For 11 mercury-doped crystals, change in volume per atom and distance to the site's neighbours were computed at the GFN1-xTB level using tblite and are summarized in the table.

\begin{tabular}{lrrrr}
\hline
crystal & crystal structure & defect & change in volume (\%) & mean distance to neighbours (Å) \\
\hline
LiCdC12 & P6/mmm & Hg-doped, cell of 56 atoms & 1.284 & 3.73 \\
AlGa2In3P6 & P31m & Hg-doped, cell of 36 atoms & -0.180 & 2.58 \\
Al2GaInP4 & Pm & Hg-doped, cell of 32 atoms & -0.041 & 2.60 \\
GaAlAs2 & P3m1 & Hg-doped, cell of 36 atoms & 1.132 & 2.70 \\
GaAs & wurtzite & Hg-doped, cell of 36 atoms & 1.073 & 2.69 \\
Al3GaAsP3 & Pmm2 & Hg-doped, cell of 32 atoms & 1.105 & 2.64 \\
In6SbP5 & Pm & Hg-doped, cell of 24 atoms & -0.645 & 2.59 \\
ZnAg2I4 & Pmn2\_1 & Hg-doped, cell of 28 atoms & 0.098 & 2.81 \\
AlInP2 & R3m & Hg-doped, cell of 28 atoms & -0.357 & 2.60 \\
AlP & zinc blende & Hg-doped, cell of 32 atoms & 1.078 & 2.65 \\
InAs & zinc blende & Hg-doped, cell of 32 atoms & -0.419 & 2.64 \\
\hline
\end{tabular}

Hg-doped LiCdC12 has the largest distance to the site's neighbours in the table (3.73 Å), and Hg-doped AlGa2In3P6 has the smallest distance to the site's neighbours (2.58 Å). A larger change in volume per atom is mostly accompanied by a larger distance to the site's neighbours. Compared with Hg-doped ZnAg2I4, Hg-doped Al3GaAsP3 has a larger change in volume per atom (1.105 % against 0.098 %), while its distance to the site's neighbours is smaller (2.64 Å against 2.81 Å). Crystals that contain phosphorus (6 in total) show a mean distance to the site's neighbours of 2.61 Å, compared with 2.91 Å for the others.